Listed below are 14 crystals that contain platinum together with their volume per atom and density. These quantities were computed at the MACE-MPA-0 level, and MACE 0.3.16 was used for all calculations.

| crystal | volume per atom (Å³) | density (g/cm³) |
|---|---|---|
| SrPt3O4 (Pm-3n) | 12.95 | 11.813 |
| Co3Pt2 (P-3m1) | 13.22 | 14.247 |
| Ni2PdPtSi4 (Pm) | 13.64 | 8.081 |
| CoNiPt2Si2 (R3m) | 14.00 | 11.150 |
| Ni3PtSiGe3 (Pm) | 14.15 | 9.054 |
| MnFe4Pt5 (P2/m) | 14.23 | 14.635 |
| Ti2PtIrSi4 (Pm) | 14.26 | 8.668 |
| TiPtSi2 (Pmn2_1) | 14.34 | 8.662 |
| NiPtGe2 (Pmc2_1) | 15.30 | 10.828 |
| PdPtW (Imm2) | 15.32 | 17.534 |
| Ti4NiPt3Ge4 (R3m) | 17.36 | 8.976 |
| FePtSe2 (P-3m1) | 17.46 | 9.721 |
| Hf3Ti3Al2Pt (Amm2) | 18.61 | 9.204 |
| Pt3Sn4 (C2/m) | 21.84 | 11.517 |

Among the crystals considered, PdPtW has the highest density, at 17.534 g/cm³, while the lowest density, 8.081 g/cm³, is obtained for Ni2PdPtSi4. The density does not vary in any systematic way with the volume per atom for these crystals.

In g/cm³, the density equals the mean atomic mass, expressed in u, over the volume per atom, expressed in Å³, times 1.6605. Averaged over the 4 crystals that contain titanium, the density is 8.878 g/cm³. For the rest of the table, the average is 11.858 g/cm³.